I calculated the volume per atom and density of 7 crystals of three elements with MEAM. The program used was LAMMPS. The results are collected in the table. Unlike the other values, the mean atomic mass is not a result of the calculations. It is taken from the formula.

\begin{tabular}{lrrr}
\hline
crystal & mean atomic mass (u) & volume per atom (Å³) & density (g/cm³) \\
\hline
Al4CoNi3 (P4/mmm) & 43 & 11.890 & 5.99 \\
MnFe2Ni3 (Pmma) & 57 & 11.566 & 8.20 \\
Fe2CoNi2 (P4/n) & 58 & 11.406 & 8.39 \\
Mn2CoNi5 (Pmmm) & 58 & 11.278 & 8.51 \\
Mn3Co2Ni7 (Pmmm) & 58 & 11.275 & 8.51 \\
MnCoNi2 (F-43m) & 58 & 11.282 & 8.51 \\
MnFeCo6 (Pmm2) & 58 & 11.239 & 8.58 \\
\hline
\end{tabular}

Of all crystals in the table, MnFeCo6 has the highest density, at 8.58 g/cm³. Al4CoNi3 has the lowest density, at 5.99 g/cm³. In most cases, a higher density goes with a smaller volume per atom.